Computed mean nearest-neighbour distance and band gap: crystals of space group P3m1

Below are mean nearest-neighbour distance and band gap of 15 crystals of space group P3m1, all computed with MS2 using GPAW 26.7.0.

\begin{tabular}{lrr}
\hline
crystal & mean nearest-neighbour distance (Å) & band gap (eV) \\
\hline
GaInAs2 & 2.5095 & 0.0 \\
AlIn3As3P & 2.5283 & 0.7 \\
Ga6SbAs5 & 2.4803 & 0.0 \\
Ga2SbAs & 2.5144 & 0.0 \\
Al2InSb2As & 2.5906 & 0.7 \\
Al2GaSbP2 & 2.4168 & 0.5 \\
Hg3Te2Se & 2.7431 & 0.0 \\
ScAlN2 & 1.9412 & 3.4 \\
Al2SbAs & 2.5210 & 0.9 \\
Cd3Te2Se & 2.7274 & 0.6 \\
Ge5Sn & 2.4840 & 0.0 \\
In2SbAs & 2.6861 & 0.0 \\
In3AsP2 & 2.5664 & 0.6 \\
SrGaGeH & 2.1353 & 0.7 \\
CuBiNF & 2.0340 & 0.5 \\
\hline
\end{tabular}

The largest mean nearest-neighbour distance belongs to Hg3Te2Se (2.7431 Å), the smallest to ScAlN2 (1.9412 Å). No clear link between the mean nearest-neighbour distance and the band gap appears here.